I calculated the bulk modulus, transverse speed of sound and volume per atom of 13 crystals of space group Cm with PET-OMAD-S, using UPET, and put the results in the table below.

```
crystal        bulk modulus (GPa)  transverse speed of sound (km/s)  volume per atom (Å³)
MgHfAl4N6                   172.5                               4.3                11.435
YSc3GaInN6                  176.9                               4.0                11.704
Sc3Al2GaN6                  159.2                               4.1                12.421
Si4Ge2SnC3                  126.3                               4.1                15.090
Si7GeC2                     115.8                               4.7                15.723
TaNbAs2                     156.1                               2.4                17.455
Al3Ga3Sb2P4                  68.8                               3.1                22.706
Al4GaIn3As2P6                71.3                               3.0                22.768
Si2Ge3Pb                     59.7                               2.3                24.245
Zn3CdTeSe2S                  57.8                               2.1                24.254
Mg3ZnSe4                     48.9                               2.0                25.187
Ga3InBi2SbP                  47.0                               1.8                29.036
ZnHg3Te2Se2                  46.6                               1.4                29.855
```

In general, the bulk modulus goes down as the volume per atom goes up. Where the volume per atom is larger, the bulk modulus tends to be lower. I'd point to YSc3GaInN6 and MgHfAl4N6 as one exception. The volume per atom is 11.704 Å³ for YSc3GaInN6 and 11.435 Å³ for MgHfAl4N6, while the bulk modulus is 176.9 GPa for YSc3GaInN6 and 172.5 GPa for MgHfAl4N6, so the bulk modulus of YSc3GaInN6 is higher despite its larger volume per atom.